This section looks at 12 crystals that contain phosphorus. For each of them, the bulk modulus and density were calculated with PET-OMat-S, using UPET.

```
crystal        structure  bulk modulus (GPa)  density (g/cm³)
Co2Ni4P3            Amm2              208.82              7.6
TaNbP2            P4/mmm              176.35              8.5
NbWAs2P2              Cm              140.77              8.0
NiAgP               Pnma              125.46              7.8
In4B4AsP3N4         P3m1              118.47              5.2
AlB2Sb2P           I-4m2               85.49              4.7
Al6AsP5             P3m1               78.79              2.5
AlGa3In2P6            Cm               70.14              4.0
Al4Ga2Sb3As2P         Pm               55.86              4.2
AlIn2As2P5           R3m               54.81              3.9
Ga3Sb2P             Imm2               51.46              5.0
Sr4P3              I-43d               38.17              3.7
```

Among these crystals, the density is highest for TaNbP2 (8.5 g/cm³) and lowest for Al6AsP5 (2.5 g/cm³). When the crystals are compared, those with a higher bulk modulus usually also show a higher density, though there may be exceptions. Al6AsP5 and Ga3Sb2P go against this tendency. Al6AsP5 has the higher bulk modulus of the two (78.79 GPa against 51.46 GPa), but its density (2.5 g/cm³) is lower than that of Ga3Sb2P (5.0 g/cm³). The 5 crystals that contain aluminium have a mean density of 3.9 g/cm³, while the others have a mean density of 6.5 g/cm³.